### Results for crystals of four elements: maximum atomic spin moments

The table below gives the maximum atomic spin moments of 14 crystals of four elements, as calculated with r2SCAN in VASP 6.6.1. The calculations were done on structures that had previously been relaxed with PBE+U. The column with the mean atomic mass is given by the formula alone and is not a calculated result.

| crystal | structure | mean atomic mass (u) | max. spin moment of an atom (μB) |
|---|---|---|---|
| BaMn3Cr4O12 | Im-3 | 35.11 | 3.83 |
| Ba6Ti5MnO18 | P3m1 | 46.87 | 2.87 |
| NiBiAsO5 | P-1 | 52.82 | 1.70 |
| K2MnGe2O6 | C222_1 | 34.04 | 4.47 |
| Rb2V2Sb2O7 | P-3m1 | 48.33 | 1.74 |
| YCoTeO6 | P-31c | 41.27 | 0.00 |
| FeCoAg2F7 | Ima2 | 42.14 | 4.25 |
| LaFe4Bi3O12 | Pm | 59.06 | 4.01 |
| Ba3FeGe5O14 | P1 | 45.87 | 3.66 |
| KMnMo2O8 | C2/m | 34.49 | 3.69 |
| RbKNiF5 | Cmcm | 34.78 | 0.86 |
| LaMnSbO6 | P-31c | 45.73 | 2.88 |
| NaCaCrF6 | P-31c | 25.45 | 2.87 |
| V2Co2O3F9 | C2 | 27.42 | 3.04 |

The maximum atomic spin moment is largest for K2MnGe2O6 (4.47 μB) and smallest for YCoTeO6 (0.00 μB). No clear relation between the maximum atomic spin moment and the mean atomic mass can be seen in this table.

Although their maximum atomic spin moments are nearly the same, 2.88 μB for LaMnSbO6 and 2.87 μB for NaCaCrF6, the two differ clearly in mean atomic mass: 45.73 u for LaMnSbO6, 25.45 u for NaCaCrF6. The 3 crystals that contain iron have a mean maximum atomic spin moment of 3.97 μB, and the others one of 2.54 μB.